For 8 crystals of space group Amm2, mean nearest-neighbour distance, formation energy, density of states near the Fermi level and density were calculated with PBE+D3(BJ) in GPAW, and the table gives the results.

| crystal | mean nearest-neighbour distance (Å) | formation energy (eV/atom) | DOS within 0.2 eV of the Fermi level (states/eV per atom) | density (g/cm³) |
|---|---|---|---|---|
| CdNiO4 | 1.9613 | -0.2896 | 0.49 | 6.08 |
| Ru2Br5Cl | 2.4511 | -0.5384 | 0.73 | 5.21 |
| Ru2I3Br3 | 2.5835 | -0.4481 | 0.78 | 5.95 |
| AgSbPCl | 2.6200 | -0.1795 | 0.19 | 5.78 |
| SrZrTe6 | 3.0610 | -0.7087 | 0.39 | 6.76 |
| BaZrTe6 | 3.0798 | -0.7066 | 0.39 | 6.83 |
| LaLuTe6 | 3.1020 | -0.9653 | 0.25 | 7.57 |
| LaYTe6 | 3.1218 | -1.0317 | 0.25 | 6.90 |

The mean nearest-neighbour distance is largest for LaYTe6 and smallest for CdNiO4. Where the mean nearest-neighbour distance is larger, the formation energy is mostly lower. An exception is AgSbPCl. Its mean nearest-neighbour distance, 2.6200 Å, is larger than that of Ru2Br5Cl, 2.4511 Å, but its formation energy, -0.1795 eV/atom, is higher than the -0.5384 eV/atom of Ru2Br5Cl.